The table lists degree of spin polarisation near the Fermi level and maximum atomic spin moment for 17 crystals of space group I4/mmm, calculated with LAK in VASP. Before the property calculations, each structure was relaxed with PBEsol. Unlike the other columns, the mean atomic mass is fixed by the formula alone.

```
crystal   mean atomic mass (u)  degree of spin polarisation (%)  max. spin moment of an atom (μB)
FeCo4                     58.3                            62.38                              2.83
FeNi3                     58.0                            66.79                              3.14
NdMn2Si2                  62.1                            34.70                              2.70
Ni2Pt                    104.2                            68.10                              0.88
TiAg3                     92.9                            12.02                              0.68
La2CoO4                   57.2                            22.65                              2.36
Nb2VN3                    46.5                             3.98                              1.89
NbRu2N3                   56.2                            56.70                              0.42
Sr2VO4                    41.5                            98.48                              0.99
Fe2NiPt                   91.4                            54.47                              3.10
Nb2CrN3                   46.6                            19.50                              2.89
BaCo2As2                  81.0                            30.93                              0.60
YMn2Si2                   51.0                            36.78                              2.44
Fe2PdPt                  103.3                            56.90                              3.25
Sr2RhO4                   48.9                            89.78                              0.64
LaMn2Si2                  61.0                            40.99                              2.47
SmMn2Si2                  63.3                             6.74                              5.02
```

No pattern connecting degree of spin polarisation near the Fermi level and maximum atomic spin moment emerges from this table. If the table is split, the 3 crystals that contain oxygen come to a mean degree of spin polarisation near the Fermi level of 70.30 %, the rest to 39.36 %.